# Crystals that contain hafnium and their band gap, effective hole mass and effective electron mass

For 8 crystals that contain hafnium I have computed the band gap, effective hole mass and effective electron mass with r2SCAN, using VASP 6.6.1. The results are collected in the table below. The atomic positions and cell shapes are those obtained by an earlier relaxation with PBEsol.

<table>
<tr><th>crystal</th><th>structure</th><th>band gap (eV)</th><th>hole mass (mₑ)</th><th>electron mass (mₑ)</th></tr>
<tr><td>HfSn3O8</td><td>Pmmm</td><td>1.48</td><td>0.96</td><td>0.219</td></tr>
<tr><td>Ba3HfTi2O9</td><td>P-3m1</td><td>2.55</td><td>1.16</td><td>0.674</td></tr>
<tr><td>Hf2GeO6</td><td>P-3m1</td><td>2.66</td><td>0.98</td><td>0.899</td></tr>
<tr><td>Hf3SiO8</td><td>C2/m</td><td>3.37</td><td>2.32</td><td>0.716</td></tr>
<tr><td>ZrHfSi2S8</td><td>I-4m2</td><td>1.97</td><td>0.98</td><td>0.371</td></tr>
<tr><td>Cs2MgHfBr6</td><td>P-3m1</td><td>0.38</td><td>1.15</td><td>1.133</td></tr>
<tr><td>HfSiSn2O8</td><td>I-4</td><td>2.97</td><td>3.04</td><td>0.351</td></tr>
<tr><td>HfSi5C6</td><td>P3m1</td><td>1.34</td><td>0.74</td><td>1.304</td></tr>
</table>

Of the crystals in the table, Hf3SiO8 has the largest band gap, 3.37 eV, and Cs2MgHfBr6 the smallest, 0.38 eV. There is a tendency, though not a strict one, for the effective hole mass to increase with the band gap. A counterexample: HfSn3O8 (band gap 1.48 eV, effective hole mass 0.96 mₑ) and Cs2MgHfBr6 (band gap 0.38 eV, effective hole mass 1.15 mₑ). The band gap of HfSn3O8 is larger, yet its effective hole mass is smaller. The 5 crystals that contain oxygen have a mean band gap of 2.61 eV, the others one of 1.23 eV.